# Effective electron mass and effective hole mass for a set of crystals of space group P3m1

Given: the effective electron mass and effective hole mass of 9 crystals of space group P3m1, as calculated with WC in FLEUR. All crystal structures had first been relaxed with PBEsol. The mean atomic mass follows directly from the formula and is not a calculated value.

\begin{tabular}{lrrr}
\hline
crystal & electron mass (mₑ) & hole mass (mₑ) & mean atomic mass (u) \\
\hline
La2YScO6 & 1.601 & 3.633 & 50.8 \\
AlBN2 & 0.494 & 0.831 & 16.5 \\
LaLuO3 & 1.129 & 1.153 & 72.4 \\
Ga2InP3 & 0.085 & 0.191 & 57.9 \\
TiSiC2 & 0.898 & 0.311 & 25.0 \\
Al3AsP2 & 0.317 & 0.306 & 36.3 \\
ScGaInN3 & 0.366 & 0.671 & 45.3 \\
YAlInN3 & 0.432 & 0.717 & 45.5 \\
La2YAlO6 & 0.599 & 4.002 & 49.0 \\
\hline
\end{tabular}

The effective electron mass ranges from 0.085 mₑ for Ga2InP3 to 1.601 mₑ for La2YScO6. Where the effective electron mass is larger, the effective hole mass tends to be larger as well. An exception: LaLuO3 has a larger effective electron mass than La2YAlO6 (1.129 mₑ against 0.599 mₑ), and still its effective hole mass of 1.153 mₑ is smaller than that of La2YAlO6, 4.002 mₑ. Those that contain lanthanum, 3 in all, average 1.110 mₑ in effective electron mass. The remaining crystals average 0.432 mₑ.